### Outward shift of the neighbours and maximum shift of a host atom of lithium vacancies from calculation

Listed below are 14 lithium vacancies with their outward shift of the neighbours and maximum shift of a host atom, all calculated with r2SCAN in VASP 6.6.1.

| crystal | crystal structure | defect | mean outward shift of neighbours (Å) | max. shift of a host atom (Å) |
|---|---|---|---|---|
| CaLiP | P-62m | Li vacancy, cell of 26 atoms | -0.01 | 0.152 |
| LiZn3 | P6_3/mmc | Li vacancy, cell of 23 atoms | -0.04 | 0.058 |
| LiCoAs | P4/nmm | Li vacancy, cell of 23 atoms | 0.00 | 0.095 |
| Li6VCl8 | Fm-3m | Li vacancy, cell of 29 atoms | 0.06 | 0.115 |
| LiHO | – | Li vacancy, sheet, cell of 23 atoms | 0.18 | 0.186 |
| LiC6 | P6/mmm | Li vacancy, cell of 41 atoms | -0.02 | 0.026 |
| LiPd7 | Fm-3m | Li vacancy, cell of 31 atoms | -0.02 | 0.022 |
| Li5Sn2 | R-3m | Li vacancy (next to 5 Li and 3 Sn), cell of 27 atoms | -0.15 | 0.242 |
| Li2TiO3 | C2/c | Li vacancy (site 2 of 2), cell of 35 atoms | 0.06 | 0.180 |
| LiAlAg2 | Heusler | Li vacancy, cell of 31 atoms | -0.07 | 0.073 |
| LiMgSb | half-Heusler | Li vacancy, cell of 23 atoms | -0.23 | 0.534 |
| LiIn2Pt | Heusler | Li vacancy, cell of 31 atoms | -0.09 | 0.090 |
| LiIO3 | P6_3 | Li vacancy, cell of 29 atoms | 0.15 | 0.450 |
| LiHg | CsCl type | Li vacancy, cell of 31 atoms | -0.08 | 0.076 |

No clear relation between maximum shift of a host atom and outward shift of the neighbours appears in this table. Splitting the table, the 3 crystals that contain oxygen average 0.272 Å in maximum shift of a host atom, while the others average 0.135 Å.